Results for point defects in crystals that contain phosphorus: distance to the site's neighbours and change in volume per atom

The table lists the distance to the site's neighbours and change in volume per atom of 15 point defects in crystals that contain phosphorus. All values were calculated with SevenNet-l3i5 in SevenNet 0.13.0.

<table>
<tr><th>crystal</th><th>crystal structure</th><th>defect</th><th>mean distance to neighbours (Å)</th><th>change in volume (%)</th></tr>
<tr><td>Al7As3P4</td><td>R3m</td><td>25% Sn</td><td>2.67</td><td>5.21</td></tr>
<tr><td>GaIn3P4</td><td>P-43m</td><td>12.5% Te</td><td>2.78</td><td>4.81</td></tr>
<tr><td>Na3P</td><td>P6_3/mmc</td><td>Ge-doped, cell of 24 atoms</td><td>3.13</td><td>2.30</td></tr>
<tr><td>AlInSbP</td><td>R3m</td><td>Se-doped, cell of 28 atoms</td><td>2.73</td><td>1.70</td></tr>
<tr><td>Al2In2AsP3</td><td>R3m</td><td>Sn-doped, cell of 32 atoms</td><td>2.64</td><td>1.69</td></tr>
<tr><td>RbSn2P3O12</td><td>R-3</td><td>In-doped, cell of 36 atoms</td><td>2.16</td><td>1.65</td></tr>
<tr><td>B4AsPN2</td><td>P1</td><td>25% C</td><td>1.52</td><td>0.75</td></tr>
<tr><td>TaNb3As2P2</td><td>C2</td><td>12.5% Se</td><td>2.63</td><td>0.62</td></tr>
<tr><td>Nb3AsP2</td><td>C2</td><td>Ge-doped, cell of 36 atoms</td><td>2.61</td><td>0.57</td></tr>
<tr><td>Al4Ga2As5P</td><td>P3m1</td><td>Si-doped, cell of 36 atoms</td><td>2.47</td><td>0.21</td></tr>
<tr><td>Ga4SbAsP2</td><td>Amm2</td><td>Si-doped, cell of 32 atoms</td><td>2.44</td><td>-0.13</td></tr>
<tr><td>Al2InAsP2</td><td>P3m1</td><td>11.1% Cd</td><td>2.57</td><td>-0.27</td></tr>
<tr><td>K3Li3AsP</td><td>R3m</td><td>S-doped, cell of 32 atoms</td><td>2.28</td><td>-0.78</td></tr>
<tr><td>In2AsP</td><td>R3m</td><td>6.25% Si</td><td>2.43</td><td>-1.46</td></tr>
<tr><td>In5As2P3</td><td>I-4m2</td><td>10% Si</td><td>2.36</td><td>-2.63</td></tr>
</table>

In most cases, a larger change in volume per atom goes with a larger distance to the site's neighbours. The tendency fails for In-doped RbSn2P3O12 and Al2InAsP2 with 11.1% Cd. Of the two, In-doped RbSn2P3O12 has the larger change in volume per atom, with 1.65 % against -0.27 %. But the distance to the site's neighbours of In-doped RbSn2P3O12 is smaller: 2.16 Å against 2.57 Å.

B4AsPN2 with 25% C and Si-doped Ga4SbAsP2 also depart from the trend. With 0.75 %, B4AsPN2 with 25% C has a larger change in volume per atom than Si-doped Ga4SbAsP2, which has -0.13 %. The distance to the site's neighbours of B4AsPN2 with 25% C (1.52 Å) is still smaller than the distance to the site's neighbours of Si-doped Ga4SbAsP2 (2.44 Å). Of all crystals in the table, Al7As3P4 with 25% Sn has the largest change in volume per atom, at 5.21 %. The smallest change in volume per atom belongs to In5As2P3 with 10% Si, at -2.63 %. If only the 11 crystals that contain arsenic are counted, the mean change in volume per atom is 0.34 %. The other crystals give a mean of 2.61 %.